This table holds 6 crystals of three elements. Each row gives the elastic constant C13, volume per atom and estimated Vickers hardness, calculated with PET-OMAD-S in UPET.

| crystal | structure | C13 (GPa) | volume per atom (Å³) | estimated Vickers hardness (GPa) |
|---|---|---|---|---|
| AlIn2N3 | P3m1 | 90 | 13.8 | 9.1 |
| Si14GeC | P-42m | 67 | 18.7 | 8.5 |
| GaInP2 | P-4m2 | 55 | 22.7 | 5.2 |
| GaB2Sb3 | P3m1 | 46 | 20.9 | 6.0 |
| AlGa2Sb3 | I-4m2 | 36 | 28.7 | 4.1 |
| Ga6As5P | P3m1 | 32 | 22.3 | 5.7 |

In this table every step up in estimated Vickers hardness is a step down in volume per atom. The two orders are exact reverses.